Films that contain tin: electron affinity, minimum direct gap and ionisation energy

The electron affinity, minimum direct gap and ionisation energy given here for 18 films that contain tin are computed values. They come from r2SCAN calculations carried out with VASP 6.6.1. The crystal structures were relaxed beforehand with PBEsol.

<table>
<tr><th>crystal</th><th>crystal structure</th><th>film</th><th>electron affinity (eV)</th><th>minimum direct gap (eV)</th><th>ionisation energy (eV)</th></tr>
<tr><td>SnF2(001)</td><td>P4_12_12</td><td>8.2 Å</td><td>2.118</td><td>4.6</td><td>6.061</td></tr>
<tr><td>SiGeSn(100)</td><td>Ima2</td><td>4.1 Å, H-capped</td><td>3.010</td><td>2.1</td><td>5.071</td></tr>
<tr><td>Si3Sn(100)</td><td>Pmma</td><td>4.0 Å, H-capped</td><td>3.088</td><td>2.1</td><td>5.212</td></tr>
<tr><td>SiGe4Sn(11-20)</td><td>P3m1</td><td>6.1 Å, H-capped</td><td>3.274</td><td>1.7</td><td>4.806</td></tr>
<tr><td>GeSnTe2(110)</td><td>P4/mmm</td><td>6.1 Å</td><td>3.567</td><td>0.5</td><td>3.915</td></tr>
<tr><td>Na4SnS4(001)</td><td>P-42_1c</td><td>6.9 Å</td><td>3.570</td><td>2.6</td><td>6.196</td></tr>
<tr><td>Sn2TeS(010)</td><td>Cm</td><td>4.3 Å</td><td>3.600</td><td>1.6</td><td>4.974</td></tr>
<tr><td>SnTe(001)</td><td>rock salt</td><td>18.9 Å</td><td>3.610</td><td>0.4</td><td>4.032</td></tr>
<tr><td>SnTe2(001)</td><td>Pa-3</td><td>7.5 Å</td><td>3.700</td><td>0.9</td><td>4.416</td></tr>
<tr><td>Ge3Sn(001)</td><td>C2/m</td><td>7.2 Å, H-capped</td><td>3.711</td><td>1.4</td><td>5.040</td></tr>
<tr><td>Cs2SnBrCl5(100)</td><td>I4mm</td><td>3.7 Å</td><td>3.842</td><td>3.3</td><td>7.147</td></tr>
<tr><td>Ge2SnTe2Se(010)</td><td>Cm</td><td>4.2 Å</td><td>3.924</td><td>0.8</td><td>4.589</td></tr>
<tr><td>Sn2SeS(100)</td><td>Pmn2_1</td><td>8.2 Å</td><td>4.051</td><td>1.2</td><td>5.259</td></tr>
<tr><td>GeSn2Te2S(11-20)</td><td>P3m1</td><td>6.3 Å</td><td>4.110</td><td>0.5</td><td>4.561</td></tr>
<tr><td>ZnSnSb2(110)</td><td>I-42d</td><td>8.9 Å</td><td>4.497</td><td>0.8</td><td>4.677</td></tr>
<tr><td>SnO2(110)</td><td>I4_1/amd</td><td>7.1 Å</td><td>5.042</td><td>2.1</td><td>7.057</td></tr>
<tr><td>Ca2ZrSnS6(010)</td><td>P2_1/c</td><td>10.5 Å</td><td>5.139</td><td>1.2</td><td>6.306</td></tr>
<tr><td>Zr3Sn3Te2S10(110)</td><td>–</td><td>8 Å, Te at the surface</td><td>5.309</td><td>0.5</td><td>5.807</td></tr>
</table>

The minimum direct gap of SnF2(001) is the largest in this set, at 4.6 eV. At the other end, SnTe(001) has a minimum direct gap of 0.4 eV. The minimum direct gap generally increases with the ionisation energy. This holds for most, though not necessarily all, of the crystals. The trend does not hold for Zr3Sn3Te2S10(110) and SiGe4Sn(11-20). Zr3Sn3Te2S10(110) has a higher ionisation energy than SiGe4Sn(11-20) (5.807 eV and 4.806 eV). Its minimum direct gap of 0.5 eV is still smaller than the 1.7 eV of SiGe4Sn(11-20). The tendency also fails for Ca2ZrSnS6(010) compared with SiGeSn(100). The ionisation energy is 6.306 eV for Ca2ZrSnS6(010) and 5.071 eV for SiGeSn(100), so Ca2ZrSnS6(010) has the higher ionisation energy. The minimum direct gap is 1.2 eV for Ca2ZrSnS6(010) and 2.1 eV for SiGeSn(100), so that of Ca2ZrSnS6(010) is smaller. The mean minimum direct gap is 0.7 eV for the 7 crystals that contain tellurium. It is 2.1 eV for all other crystals listed.